### Drude plasma energy, Grüneisen parameter and heat capacity at 300 K of crystals of space group P4/mmm that contain rhodium, calculated values

For this sheet I ran PBEsol calculations in VASP on 9 crystals of space group P4/mmm that contain rhodium. The table gives the resulting Drude plasma energy, Grüneisen parameter and heat capacity at 300 K.

```
crystal  Drude plasma energy (eV)  Grüneisen parameter at 300 K  isobaric heat capacity at 300 K (J/(K·mol of atoms))
CuRh                          6.8                           2.2                                                 25.12
NbAlRh2                       6.3                           2.1                                                 23.56
NbRh                          7.7                           2.3                                                 24.70
PdRh                          7.8                           2.3                                                 25.29
NbCo2Rh                       4.8                           2.0                                                 24.08
Al2RhIr                       4.6                           2.0                                                 22.73
RhIr                          9.9                           2.4                                                 24.75
TaCo2Rh                       4.6                           2.0                                                 24.16
PtRh                          9.1                           2.4                                                 25.35
```

In most cases, the crystal with the higher Drude plasma energy also has the larger Grüneisen parameter.